### Calculated density and volume per atom of crystals with the zinc-blende structure that contain tin

The table below lists the calculated density and volume per atom of 6 crystals with the zinc-blende structure that contain tin, obtained with rev-vdW-DF2 in VASP. The mean atomic mass is not a calculated result: it follows directly from the formula.

| crystal | mean atomic mass (u) | density (g/cm³) | volume per atom (Å³) |
|---|---|---|---|
| SnSe | 98.8 | 4.306 | 38.1 |
| SnO | 67.4 | 5.549 | 20.2 |
| SnTe | 123.2 | 4.456 | 45.9 |
| GeSn | 95.7 | 5.345 | 29.7 |
| SnC | 65.4 | 6.668 | 16.3 |
| SnS | 75.4 | 3.682 | 34.0 |

If the rows are compared pairwise, the one with the larger volume per atom usually has the lower density. Compare SnTe with SnS. With 45.9 Å³ against 34.0 Å³, SnTe has the larger volume per atom, and still its density is higher: 4.456 g/cm³ against 3.682 g/cm³. Density is the mean atomic mass divided by the volume per atom. For SnTe the mean atomic mass is 123.2 u, against 75.4 u for SnS, which is enough to make SnTe the denser crystal even though it has the larger volume per atom. At the top of the range stands SnC, with a density of 6.668 g/cm³. At the bottom stands SnS, with 3.682 g/cm³.